This section collects density, mean nearest-neighbour distance and maximum zone-centre phonon frequency without LO shift for 17 crystals of three elements. All values are my own PBEsol results from the unnamed code.

| crystal | structure | density (g/cm³) | mean nearest-neighbour distance (Å) | max. phonon at Γ, no LO shift (cm⁻¹) |
|---|---|---|---|---|
| Al2GeSe | I-42d | 3.613 | 2.459 | 386 |
| KNbO3 | C2/m | 3.826 | 2.084 | 733 |
| SiPbO4 | I-4 | 4.574 | 1.710 | 886 |
| GaIn3P4 | R3m | 4.641 | 2.471 | 357 |
| AgH2N | I-4 | 4.669 | 1.355 | 3433 |
| GaAlN2 | Pmn2_1 | 4.743 | 1.902 | 712 |
| AlI3O9 | P6_3 | 5.132 | 1.840 | 797 |
| VSnO4 | Pmn2_1 | 5.335 | 1.929 | 724 |
| Zn5Te4Se | R3m | 5.682 | 2.568 | 220 |
| Hf2TiSi3 | P-3m1 | 7.680 | 2.584 | 395 |
| NbAl5Rh4 | P4/mmm | 7.708 | 2.592 | 405 |
| BaPtSb | P-6m2 | 8.733 | 2.935 | 179 |
| Pd2SiGe | P4/mmm | 8.974 | 2.661 | 303 |
| TiTaMo4 | Cmmm | 10.829 | 2.699 | 266 |
| Ti2TaRu3 | P4/mmm | 11.024 | 2.654 | 313 |
| TaNbMo2 | P2/m | 11.845 | 2.741 | 242 |
| Hf2RuC | P6_3/mmc | 13.207 | 2.388 | 545 |

Where the maximum zone-centre phonon frequency without LO shift is higher, the mean nearest-neighbour distance tends to be smaller. NbAl5Rh4 goes against this. Its maximum zone-centre phonon frequency without LO shift is higher than that of GaIn3P4 (405 cm⁻¹ against 357 cm⁻¹), yet its mean nearest-neighbour distance is larger (2.592 Å against 2.471 Å). Pd2SiGe and Zn5Te4Se likewise go against the tendency. Although Pd2SiGe has the higher maximum zone-centre phonon frequency without LO shift of the two, at 303 cm⁻¹ versus 220 cm⁻¹ for Zn5Te4Se, its mean nearest-neighbour distance of 2.661 Å is larger than that of Zn5Te4Se, which is 2.568 Å. The mean nearest-neighbour distance ranges from 1.355 Å for AgH2N to 2.935 Å for BaPtSb.